All values in the table are calculated. They cover the band gap, density and volume per atom of 7 crystals of space group Pmc2_1 and come from PBEsol runs in the unnamed plane-wave code.

| crystal | band gap (eV) | density (g/cm³) | volume per atom (Å³) |
|---|---|---|---|
| MgZnS2 | 2.625 | 3.059 | 20.9 |
| MgZnSe2 | 1.812 | 4.240 | 24.2 |
| MgZnO2 | 2.029 | 4.271 | 11.8 |
| MgZnTe2 | 1.593 | 4.678 | 30.6 |
| MnCrAs2 | 0.000 | 7.742 | 13.8 |
| CoPdGe2 | 0.000 | 9.098 | 14.2 |
| PtIrSi2 | 0.000 | 12.715 | 14.5 |

In most cases a crystal with a larger band gap has a lower density. Compare MgZnO2 and MgZnSe2: 2.029 eV against 1.812 eV for the band gap, but 4.271 g/cm³ against 4.240 g/cm³ for the density, so the density of MgZnO2 is higher despite its larger band gap. Averaged over the 4 crystals that contain zinc, the band gap is 2.015 eV. For the others it is 0.000 eV.